Below are 11 point defects in crystals that contain zinc. For each one the table gives the gap between filled and empty levels, maximum shift of a host atom and outward shift of the neighbours, as calculated with PBEsol in VASP 6.6.1.

```
crystal	crystal structure	defect	gap between filled and empty levels (eV)	max. shift of a host atom (Å)	mean outward shift of neighbours (Å)
MgZn3O4	Amm2	Mg-on-Zn antisite (site 1 of 2), cell of 32 atoms	1.2	0.01	-0.009
Ca2ZnN2	I4/mmm	Zn-on-Ca antisite, cell of 25 atoms	0.7	0.08	-0.073
Mg5ZnS6	C2/m	Mg vacancy (site 2 of 3), cell of 23 atoms	0.0	0.08	0.048
Zn2AlGa3O8	R-3m	Al-on-Zn antisite, cell of 28 atoms	0.0	0.13	-0.120
Mg5ZnO6	C2/m	Mg vacancy (site 1 of 3), cell of 23 atoms	0.0	0.14	0.116
Zn4CdTe5	R3m	Cd-on-Zn antisite (site 3 of 4), cell of 30 atoms	0.9	0.14	0.136
HfZnCu2S4	I-4	Cu-on-Hf antisite, cell of 32 atoms	0.0	0.15	-0.142
Zn2InCuSe4	I-42m	In vacancy, cell of 31 atoms	0.0	0.20	-0.200
MgZn5Te2S4	P3m1	Zn vacancy (site 5 of 5), cell of 35 atoms	0.0	0.32	0.021
ZnBe2CdO4	Pm	O vacancy (site 4 of 4), cell of 31 atoms	1.3	0.55	0.321
MgZn2S3	R3m	S vacancy (next to 4 Zn), cell of 23 atoms	1.7	0.64	-0.184
```

The table spans maximum shift of a host atom values from 0.01 Å for the Mg-on-Zn antisite in MgZn3O4 up to 0.64 Å for the S vacancy in MgZn2S3. Knowing the maximum shift of a host atom of a crystal in this set tells you little about its gap between filled and empty levels.